Computed values for films that contain carbon: electron affinity, ionisation energy, minimum direct gap and mean nearest-neighbour distance

Below, the electron affinity, ionisation energy, minimum direct gap and mean nearest-neighbour distance of 6 films that contain carbon are shown. These values were obtained from HSE06 calculations in the unnamed plane-wave code.

| crystal | crystal structure | film | electron affinity (eV) | ionisation energy (eV) | minimum direct gap (eV) | mean nearest-neighbour distance (Å) |
|---|---|---|---|---|---|---|
| SrB2C2(101) | I4/mcm | 8.9 Å | 2.87 | 3.956 | 1.1 | 1.7319 |
| Hf2CN4(11-20) | P-3m1 | 8.8 Å | 2.63 | 5.572 | 3.1 | 1.6976 |
| ZnCN2(110) | I-42d | 12.4 Å | 2.42 | 6.918 | 4.8 | 1.3986 |
| CdCN2(11-20) | R-3m | 5.3 Å | 2.29 | 5.619 | 3.3 | 1.4672 |
| Mg2C(111) | antifluorite | 18.8 Å | 1.75 | 3.257 | 1.5 | 2.3431 |
| MgCN2(11-20) | P6_3/mmc | 8.1 Å | 1.64 | 5.923 | 4.3 | 1.4420 |

The minimum direct gap ranges from 1.1 eV for SrB2C2(101) to 4.8 eV for ZnCN2(110). A tendency is seen between ionisation energy and minimum direct gap. Where the ionisation energy is higher, the minimum direct gap is mostly larger too. Against this tendency, the minimum direct gap of SrB2C2(101) (1.1 eV) is smaller than that of Mg2C(111) (1.5 eV), although SrB2C2(101) has a higher ionisation energy (3.956 eV against 3.257 eV).